# A table of substitution energy and distance to the site's neighbours for point defects in crystals that contain nitrogen

Each row is one of 17 point defects in crystals that contain nitrogen, with its substitution energy and distance to the site's neighbours as calculated with PBEsol in VASP 6.6.1.

```
crystal	crystal structure	defect	substitution energy (eV)	mean distance to neighbours (Å)
GaAlN2	Pmc2_1	Si-doped, cell of 32 atoms	0.710	1.786
Si5GeN8	I-4	Al-doped, cell of 28 atoms	1.183	1.859
MnN	zinc blende	O-doped, cell of 32 atoms	-0.777	1.949
AlN	wurtzite	In-doped, cell of 36 atoms	3.502	2.102
CrN	I4/mmm	O-doped, cell of 32 atoms	-1.738	2.117
Ti4CN	I-4m2	B-doped, cell of 30 atoms	3.973	2.149
Si2GeN4	Cc	Bi-doped, cell of 28 atoms	4.715	2.155
Ti2TaWN4	P3m1	C-doped, cell of 32 atoms	1.317	2.171
ZrTi2N3	I4/mmm	Nb-doped, cell of 30 atoms	1.229	2.216
ZrHfN2	P-6m2	Ti-doped, cell of 36 atoms	0.478	2.224
Nb3CN2	P-6m2	O-doped, cell of 24 atoms	-3.947	2.243
ScN	rock salt	O-doped, cell of 32 atoms	-3.186	2.268
ScAlN2	C2/m	S-doped, cell of 48 atoms	2.228	2.354
Nb2CN	P-3m1	Bi-doped, +2% biaxial strain in the (0001) plane, cell of 36 atoms	6.378	2.416
Al2PN	P3m1	Hg-doped, −0.5% biaxial strain in the (0001) plane, cell of 36 atoms	1.877	2.429
YSc4N5	R-3m	Si-doped, cell of 30 atoms	6.475	2.546
ZrNCl	–	Br-doped, sheet, cell of 24 atoms	0.348	3.033
```

If we look down the distance to the site's neighbours column, Br-doped ZrNCl has the largest distance to the site's neighbours, 3.033 Å, while Si-doped GaAlN2 has the smallest distance to the site's neighbours, 1.786 Å. As for substitution energy and distance to the site's neighbours, I can't see a clear link between them in these numbers. Averaging the distance to the site's neighbours over the 3 crystals that contain zirconium gives 2.491 Å. Over the others it gives 2.182 Å. Energies of the defects are for atoms exchanged with the pure elements, and the defects are neutral.